Mean nearest-neighbour distance and surface energy for a set of films with (100) faces that contain tellurium

Given below are mean nearest-neighbour distance and surface energy of 8 films with (100) faces that contain tellurium, as calculated with r2SCAN using VASP.

```
crystal	crystal structure	film	mean nearest-neighbour distance (Å)	surface energy (J/m²)
GaIn2Te3(100)	C2/m	6.4 Å	2.9106	0.354
TaTe4(100)	P4/mcc	6.6 Å	2.8572	0.116
GaTlTe2(100)	I4/mcm	4.2 Å	2.8543	0.227
Sc2GeTe4(100)	I-4m2	5.9 Å	2.7769	0.203
Cd2TeSe(100)	P4/nmm	6.2 Å	2.7323	0.549
GaIn3Te2Se2(100)	C2	4.1 Å	2.6621	0.178
Ga2Te5(100)	I4/m	7.9 Å	2.6466	0.182
Zn3TeSeS(100)	Imm2	4.0 Å	2.3447	0.312
```

The largest mean nearest-neighbour distance is found for GaIn2Te3(100) (2.9106 Å), the smallest for Zn3TeSeS(100) (2.3447 Å). No consistent trend links the mean nearest-neighbour distance to the surface energy across these crystals.